Listed below are the minimum direct gaps of 17 crystals of three elements. The numbers come from calculations with HSE06@PBE as the method and GPAW as the code. Lattice and atomic positions were taken from an earlier relaxation carried out with PBEsol. The column of mean atomic mass comes from the formula, not from the calculations.

| crystal | structure | minimum direct gap (eV) | mean atomic mass (u) |
|---|---|---|---|
| NaSrAs | P-62m | 1.65 | 62 |
| Pb5Te3Se2 | C2/m | 0.71 | 158 |
| Al7GaN8 | Cm | 5.19 | 23 |
| KNaF2 | R-3m | 8.35 | 25 |
| Al2BSb3 | I-4m2 | 0.69 | 72 |
| Ag2PdBr4 | P4/mmm | 1.93 | 92 |
| BPSe4 | I-4 | 2.38 | 60 |
| SnSiO3 | R-3 | 3.89 | 39 |
| Si5Ge6Pb | C2 | 1.01 | 65 |
| AlInS3 | R3c | 2.76 | 48 |
| Sr2CaBi2 | P-3m1 | 0.65 | 127 |
| Ge3Sn3N8 | R-3m | 1.60 | 49 |
| NaRhO2 | R-3m | 3.25 | 39 |
| CaSnF4 | R-3m | 4.99 | 39 |
| Rb3TaO8 | I-42m | 5.76 | 47 |
| AgAuCl2 | R3m | 1.12 | 94 |
| Al5GaP6 | Pm | 2.29 | 33 |

- The minimum direct gap spans from 0.65 eV for Sr2CaBi2 to 8.35 eV for KNaF2.
- As a rule, where the mean atomic mass is higher, the minimum direct gap is smaller.
- Rb3TaO8 and Al5GaP6 go against this tendency: Rb3TaO8 has the higher mean atomic mass (47 u against 33 u), yet its minimum direct gap is larger, 5.76 eV against 2.29 eV.
- Likewise, the mean atomic mass of Ag2PdBr4 is higher than that of Si5Ge6Pb, with 92 u against 65 u, while the minimum direct gap of Ag2PdBr4 is larger, at 1.93 eV against 1.01 eV.
- A mean minimum direct gap of 4.42 eV is found for the 3 crystals that contain sodium, compared with 2.50 eV for all others.